The following table gives minimum direct gap, electron affinity and ionisation energy for 10 films that contain iodine. These are calculated values, obtained with GPAW 26.7.0 at the PBEsol level. Relaxed structures from PBE served as the starting point for these calculations.

```
crystal,crystal structure,film,minimum direct gap (eV),electron affinity (eV),ionisation energy (eV)
Cs2KI3(001),–,"11 Å, Cs at the surface",3.8,1.2,5.03
CsInI2(10-10),P-3m1,4.5 Å,2.3,2.8,5.13
CsRbICl(11-20),R3m,5.1 Å,3.8,1.5,5.35
CsTlI2(10-10),P-3m1,4.5 Å,2.8,2.7,5.44
Rb2KI3(001),–,"11 Å, Rb at the surface",3.9,1.7,5.53
Li4ICl3(10-10),–,"14 Å, I at the surface",3.4,2.3,5.71
CsI3(001),Pnma,5.2 Å,2.0,4.1,6.02
KNa2I3(001),–,"11 Å, Na at the surface",3.3,2.8,6.13
AgIO4(110),I-42m,14.7 Å,0.6,6.4,6.73
KIO4(001),I4_1/a,13.0 Å,2.6,5.2,7.77
```

At the top of the range for ionisation energy is KIO4(001), with 7.77 eV. At the bottom is Cs2KI3(001), with 5.03 eV. A higher ionisation energy tends to go with a larger electron affinity, although not in every case. Rb2KI3(001) and CsInI2(10-10) are an exception: the ionisation energy of Rb2KI3(001) is higher (5.53 eV against 5.13 eV), but its electron affinity of 1.7 eV is smaller than that of CsInI2(10-10) (2.8 eV). For the 5 entries that contain caesium, the mean ionisation energy is 5.39 eV. The remaining entries have a mean of 6.37 eV.